## Table of density and mean nearest-neighbour distance for crystals of space group Cmmm

We look at 8 crystals of space group Cmmm in this table. The density and mean nearest-neighbour distance were calculated with PET-MAD-S 1.6, using UPET 0.3.1. Mean atomic mass comes straight from the chemical formula, not from the calculations.

| crystal | mean atomic mass (u) | density (g/cm³) | mean nearest-neighbour distance (Å) |
|---|---|---|---|
| BeCdF4 | 32.9 | 4.9 | 1.8062 |
| CaMgF4 | 23.4 | 2.9 | 2.0385 |
| Y3NbO7 | 42.9 | 5.3 | 2.0921 |
| Sr2Ti2Se3O3 | 55.6 | 5.0 | 2.3522 |
| WMoS4 | 68.0 | 6.2 | 2.3582 |
| NbAsSe4 | 80.6 | 5.4 | 2.5777 |
| NbMo5 | 95.4 | 9.8 | 2.7237 |
| In4Br3Cl | 91.8 | 5.0 | 3.3740 |

The largest mean nearest-neighbour distance belongs to In4Br3Cl (3.3740 Å). The smallest mean nearest-neighbour distance belongs to BeCdF4 (1.8062 Å). Crystals with a larger mean nearest-neighbour distance tend to have a higher mean atomic mass as well. Take CaMgF4 and BeCdF4. The mean nearest-neighbour distance of CaMgF4 is larger, 2.0385 Å against 1.8062 Å. But its mean atomic mass is lower, 23.4 u against 32.9 u.